Crystals that contain cobalt: formation energy, transverse speed of sound, elastic constant C12 and Poisson's ratio

The table lists the formation energy, transverse speed of sound, elastic constant C12 and Poisson's ratio of 10 crystals that contain cobalt, all calculated with r2SCAN in the unnamed code.

| crystal | formation energy (eV/atom) | transverse speed of sound (km/s) | C12 (GPa) | Poisson's ratio |
|---|---|---|---|---|
| MnCoF6 (R-3) | -2.546 | 2.967 | -11.1 | 0.1130 |
| CoPtF6 (R-3) | -1.847 | 2.123 | 10.2 | 0.2309 |
| Al6Co3PtRu2 (P4/mmm) | -0.682 | 3.743 | 142.6 | 0.2596 |
| LiScCo4Se8 (F-43m) | -0.646 | 2.297 | 64.3 | 0.3323 |
| TiCo2Sn (Heusler) | -0.394 | 3.284 | 127.7 | 0.2732 |
| LiCo2Si (Heusler) | -0.308 | 4.599 | 111.0 | 0.2142 |
| FeCo2Ge (Heusler) | -0.222 | 3.407 | 166.4 | 0.2912 |
| CoPt3 (Cu3Au type) | -0.145 | 2.304 | 195.3 | 0.3229 |
| NbCo6W (P-6m2) | 0.045 | 3.556 | 194.8 | 0.2830 |
| CoCu3 (Cu3Au type) | 0.130 | 2.654 | 137.2 | 0.3265 |

Taken over the whole table, a higher formation energy is mostly found together with a higher elastic constant C12. An exception is Al6Co3PtRu2 against LiCo2Si: Al6Co3PtRu2 has the higher elastic constant C12 of the two (142.6 GPa against 111.0 GPa), yet its formation energy of -0.682 eV/atom is lower than that of LiCo2Si (-0.308 eV/atom). The formation energy ranges from -2.546 eV/atom for MnCoF6 to 0.130 eV/atom for CoCu3.